### Calculated density and lattice parameter a of crystals with the Heusler structure

Listed below are the density and lattice parameter a of 12 crystals with the Heusler structure. The numbers come from calculations with r2SCAN as the method and VASP 6.6.1 as the code. Mean atomic masses were worked out from the formulas and do not depend on the method of calculation.

<table>
<tr><th>crystal</th><th>density (g/cm³)</th><th>a (Å)</th><th>mean atomic mass (u)</th></tr>
<tr><td>ZnNi2C</td><td>8.2</td><td>5.410</td><td>49</td></tr>
<tr><td>LiCo2Ge</td><td>7.7</td><td>5.542</td><td>49</td></tr>
<tr><td>AlGaNi2</td><td>7.5</td><td>5.735</td><td>54</td></tr>
<tr><td>Ni2SiGe</td><td>7.7</td><td>5.737</td><td>55</td></tr>
<tr><td>TiVRu2</td><td>9.0</td><td>6.057</td><td>75</td></tr>
<tr><td>Mg2PdPt</td><td>9.4</td><td>6.284</td><td>88</td></tr>
<tr><td>Mg2AgAu</td><td>8.4</td><td>6.549</td><td>88</td></tr>
<tr><td>ZnNi2Pb</td><td>11.3</td><td>6.112</td><td>97</td></tr>
<tr><td>HfAlPd2</td><td>10.7</td><td>6.378</td><td>105</td></tr>
<tr><td>Y2NiIr</td><td>9.1</td><td>6.795</td><td>107</td></tr>
<tr><td>CdCu2Pb</td><td>10.2</td><td>6.615</td><td>112</td></tr>
<tr><td>LaZnHg2</td><td>10.4</td><td>7.275</td><td>151</td></tr>
</table>

The lattice parameter a spans from 5.410 Å for ZnNi2C to 7.275 Å for LaZnHg2. As a rule, where the mean atomic mass is higher, the lattice parameter a is larger too. The tendency does not hold for ZnNi2Pb compared with Mg2AgAu. With 97 u its mean atomic mass is higher than the 88 u of Mg2AgAu, while its lattice parameter a of 6.112 Å is smaller than 6.549 Å.